**Results for crystals that contain scandium: mean nearest-neighbour distance, effective hole mass and band gap**

This table covers 14 crystals that contain scandium. Their mean nearest-neighbour distance, effective hole mass and band gap come from PBE calculations run in CP2K.

| crystal | mean nearest-neighbour distance (Å) | hole mass (mₑ) | band gap (eV) |
|---|---|---|---|
| YScAlBiO6 (R3) | 2.0542 | 3.003 | 2.490 |
| YScTa2O8 (P2) | 1.9668 | 2.935 | 4.191 |
| ScAl2N3 (P3m1) | 1.9367 | 1.820 | 2.917 |
| KScTi2O6 (Amm2) | 1.9632 | 1.723 | 2.490 |
| YScAl2O6 (P-3m1) | 1.9354 | 1.187 | 3.853 |
| LuScO3 (P3m1) | 2.1651 | 0.850 | 3.528 |
| ScGaInN3 (P3m1) | 2.2363 | 0.675 | 1.384 |
| Sc2InN3 (P3m1) | 2.1201 | 0.659 | 1.620 |
| Sc3GaN4 (R-3m) | 2.2218 | 0.634 | 0.554 |
| LaScS3 (P3m1) | 2.6795 | 0.482 | 1.736 |
| ScAlAs2 (R3m) | 2.5286 | 0.461 | 1.347 |
| Sc3InN4 (Cmmm) | 2.2548 | 0.437 | 0.788 |
| Sc5GaN6 (Cm) | 2.0894 | 0.390 | 1.067 |
| YSc2AlN4 (P2/m) | 2.2313 | 0.326 | 0.300 |

In most pairs, the crystal with the larger band gap also has the larger effective hole mass. Compare YScAl2O6 with YScAlBiO6: the band gap is 3.853 eV against 2.490 eV, while the effective hole mass is 1.187 mₑ against 3.003 mₑ, so YScAl2O6 has the smaller effective hole mass despite the larger band gap. The largest band gap in the table belongs to YScTa2O8, at 4.191 eV, and the smallest to YSc2AlN4, at 0.300 eV. Split by whether they contain oxygen, the crystals differ in mean band gap: 3.310 eV for those 5, 1.301 eV for the others.